**Reading a table of defect formation energy and density of states near the Fermi level for point defects in crystals that contain selenium**

We calculated the defect formation energy and density of states near the Fermi level of 8 point defects in crystals that contain selenium with PBE+D3(BJ), running the calculations in the unnamed plane-wave code. The table gathers the results.

| crystal | crystal structure | defect | defect formation energy (eV) | DOS within 0.4 eV of the Fermi level (states/eV per atom) |
|---|---|---|---|---|
| ZrTiSe4 | P2/m | Ti interstitial, cell of 25 atoms | -1.946 | 0.449 |
| TaSe2 | P6_3/mmc | O interstitial, cell of 25 atoms | -0.988 | 0.474 |
| Sn2TeSeS2 | P3m1 | Sn-on-Te antisite (site 2 of 2), cell of 36 atoms | -0.341 | 0.291 |
| TaMoSe4 | P-6m2 | Ta interstitial, cell of 25 atoms | 0.868 | 0.433 |
| VSe2 | CdI2 type | B interstitial, +1.5% biaxial strain in the (0001) plane, cell of 25 atoms | 1.003 | 0.622 |
| Pt5Se8S2 | P-3m1 | Se interstitial, cell of 46 atoms | 2.189 | 0.238 |
| ZrTeSe | P3m1 | Se-on-Zr antisite, cell of 27 atoms | 3.841 | 0.232 |
| ZrHfTe2Se2 | P3m1 | Te-on-Zr antisite, cell of 24 atoms | 3.956 | 0.184 |

For defect formation energy, the table runs from -1.946 eV for the Ti interstitial in ZrTiSe4 up to 3.956 eV for the Te-on-Zr antisite in ZrHfTe2Se2. As a rough rule, crystals with a higher density of states near the Fermi level tend to have a lower defect formation energy. The B interstitial in VSe2 and the Ti interstitial in ZrTiSe4 run against this tendency. The B interstitial in VSe2 has the higher density of states near the Fermi level of the two (0.622 states/eV per atom and 0.449 states/eV per atom), while its defect formation energy is higher (1.003 eV and -1.946 eV).

Each defect is neutral, and its energy is for atoms exchanged with the pure elements.